The table lists the minimum direct gaps of 9 crystals of space group P4/mbm, calculated with PBEsol in GPAW. The geometries come from an earlier relaxation with PBE. Mean atomic masses are obtained from the formulas, independently of any calculation.

```
crystal  mean atomic mass (u)  minimum direct gap (eV)
CsPbI3                 144.16                     1.47
CsSnI3                 126.46                     0.56
CsGeI3                 117.25                     0.59
Tl2HCl                 111.30                     1.45
Rb2HCl                  51.85                     3.29
LiNbO3                  29.57                     2.05
K2HCl                   28.66                     3.70
Na2HCl                  20.61                     3.18
Li2HCl                  12.58                     2.88
```

Crystals with a higher mean atomic mass mostly have a smaller minimum direct gap. An exception: CsPbI3, with a higher mean atomic mass than CsGeI3 (144.16 u against 117.25 u), has a minimum direct gap of 1.47 eV, which is larger than the 0.59 eV of CsGeI3. The minimum direct gap ranges from 0.56 eV for CsSnI3 to 3.70 eV for K2HCl. Averaged over the 3 crystals that contain iodine, the minimum direct gap is 0.87 eV. Averaged over the others, it is 2.76 eV. The values CsGeI3 0.59 eV, CsSnI3 0.56 eV, CsPbI3 1.47 eV show no steady trend in the minimum direct gap down the group.